Crystals of three elements, calculated formation energy and net spin moment per atom

The following table gives formation energy and net spin moment per atom for 9 crystals of three elements. These are calculated values, obtained with VASP 6.6.1 at the PBE+U level.

| crystal | formation energy (eV/atom) | net moment per atom (μB) |
|---|---|---|
| La4Mn3O12 (R-3) | −2.96 | 0.5 |
| NaMn4F13 (I-4) | −2.69 | 0.9 |
| K3V8O17 (Cm) | −2.47 | 0.3 |
| V3Mn3O8 (R-3m) | −2.32 | 1.4 |
| BaMn5O7 (P6_3mc) | −2.06 | 1.8 |
| Gd2AuSi3 (Fmmm) | −0.76 | 0.0 |
| GdMn4B4 (P4_2/nmc) | −0.34 | 0.2 |
| EuCd4Ni4 (P6_3/mmc) | 0.03 | 0.8 |
| Gd3MoC7 (Cmcm) | 0.34 | 2.0 |

Gd3MoC7 shows the highest formation energy in the table, at 0.34 eV/atom, whilst La4Mn3O12 shows the lowest, at −2.96 eV/atom. The net spin moment per atom and the formation energy do not appear to be related in any consistent way here. The 3 crystals that contain gadolinium have a mean formation energy of −0.25 eV/atom, against −2.08 eV/atom for the remainder.